**Screening of crystals of space group Pm that contain selenium by volume per atom, density and band gap**

Using SIESTA 5.4.2 with PBE, we computed the volume per atom, density and band gap for a set of 11 crystals of space group Pm that contain selenium, listed in the table that follows. The column with the mean atomic mass needs no calculation, since it follows from the chemical formula.

\begin{tabular}{lrrrr}
\hline
crystal & volume per atom (Å³) & density (g/cm³) & mean atomic mass (u) & band gap (eV) \\
\hline
InSbTe2Se & 31.18 & 6.080 & 114.15 & 0.00 \\
Mg2Hg2TeSe2S & 29.52 & 5.395 & 95.92 & 0.19 \\
TaNbSe5 & 28.70 & 5.527 & 95.53 & 0.00 \\
Zn3PbTeSe2S & 28.23 & 5.301 & 90.12 & 1.31 \\
MgHg3SeS3 & 27.12 & 6.133 & 100.15 & 0.22 \\
Hg4SeS3 & 26.95 & 7.529 & 122.19 & 0.00 \\
MgCd3SeS3 & 26.45 & 4.212 & 67.09 & 1.35 \\
MgZn3TeSe2S & 25.59 & 4.364 & 67.26 & 0.67 \\
Zn8TeSe2S5 & 22.56 & 4.456 & 60.56 & 0.79 \\
MgZn3SeS3 & 22.20 & 3.699 & 49.45 & 2.03 \\
Nb2Mo2SeS5 & 17.81 & 5.751 & 61.70 & 0.00 \\
\hline
\end{tabular}

The density and the band gap pull in opposite directions. A higher density usually means a smaller band gap. An exception to this trend shows up with MgHg3SeS3 and TaNbSe5. Although MgHg3SeS3 has the higher density of the two (6.133 g/cm³ against 5.527 g/cm³), its band gap is larger, at 0.22 eV against 0.00 eV.

Mg2Hg2TeSe2S and Zn3PbTeSe2S have nearly the same density (5.395 g/cm³ and 5.301 g/cm³), but their values of band gap differ clearly: 0.19 eV against 1.31 eV. Among these crystals, Hg4SeS3 has the highest density, at 7.529 g/cm³, while MgZn3SeS3 has the lowest density, at 3.699 g/cm³. For the 3 entries that contain mercury, the mean density comes to 6.352 g/cm³, while the remaining crystals average 4.924 g/cm³.